For 11 crystals that contain tin, the table gives the formation energy, density and volume per atom as calculated with PBE in VASP 6.6.1.

| crystal | structure | formation energy (eV/atom) | density (g/cm³) | volume per atom (Å³) |
|---|---|---|---|---|
| NiAgAu2Sn2 | Cmcm | -0.084 | 11.2 | 19.785 |
| SnPbO3 | R3c | -1.393 | 8.7 | 14.207 |
| SnPb2C | P3m1 | 0.757 | 8.5 | 26.735 |
| SnPb3C2 | C222_1 | 1.195 | 8.4 | 25.242 |
| Li5CdAg6Sn4 | Fmm2 | -0.221 | 7.0 | 18.904 |
| Na2In3Sn2Pb | Pmmm | -0.100 | 6.4 | 27.199 |
| SnSiO4 | Pnc2 | -1.996 | 5.6 | 10.347 |
| SiGeSn3 | R3m | 0.094 | 5.0 | 30.451 |
| MgSnN2 | P-4m2 | -0.335 | 5.0 | 14.262 |
| SiSn3 | R3m | 0.118 | 5.0 | 32.210 |
| Si6GeSn | R3m | 0.078 | 3.3 | 22.463 |

The volume per atom ranges from 10.347 Å³ for SnSiO4 to 32.210 Å³ for SiSn3. Where the volume per atom is larger, the formation energy is usually higher too. SiGeSn3 and SnPb3C2 are an exception. With 30.451 Å³ against 25.242 Å³, SiGeSn3 has the larger volume per atom, yet its formation energy of 0.094 eV/atom is lower than the 1.195 eV/atom of SnPb3C2. Likewise, Na2In3Sn2Pb has a larger volume per atom than Si6GeSn (27.199 Å³ against 22.463 Å³), yet its formation energy is lower, at -0.100 eV/atom against 0.078 eV/atom.